### Computed elastic constant C44, minimum optical phonon frequency and elastic constant C33 for crystals of space group R3m

The table below lists the elastic constant C44, minimum optical phonon frequency and elastic constant C33 of 11 crystals of space group R3m, all calculated with MACE-MPA-0 in MACE.

| crystal | C44 (GPa) | min. optical phonon at Γ (cm⁻¹) | C33 (GPa) |
|---|---|---|---|
| Ge3Sn2Te4Se | 12.26 | 29.21 | 26 |
| Al4GaBiAs4 | 24.10 | 34.44 | 118 |
| GeSn2C | 23.21 | 59.57 | 119 |
| ZrHfGeSnO6 | 29.08 | 67.40 | 135 |
| TaVSiC | 27.89 | 100.42 | 246 |
| Ti2Pt2SiGe | 53.67 | 81.11 | 260 |
| NiCu2Pt | 57.81 | 67.39 | 278 |
| TiNbCo8W2 | 86.66 | 69.85 | 315 |
| TaNb2Co8Mo | 74.63 | 52.81 | 342 |
| Zr2Hf3CN4 | 164.42 | 72.76 | 431 |
| HfVCN | 127.45 | 105.51 | 448 |

The highest elastic constant C33 in the table belongs to HfVCN (448 GPa), the lowest to Ge3Sn2Te4Se (26 GPa). If the crystals are compared in pairs, the one with the higher elastic constant C44 mostly has the higher elastic constant C33 too. The trend does not hold for Al4GaBiAs4 and GeSn2C. With 24.10 GPa, Al4GaBiAs4 has the higher elastic constant C44 (against 23.21 GPa for GeSn2C), but its elastic constant C33 is lower: 118 GPa against 119 GPa.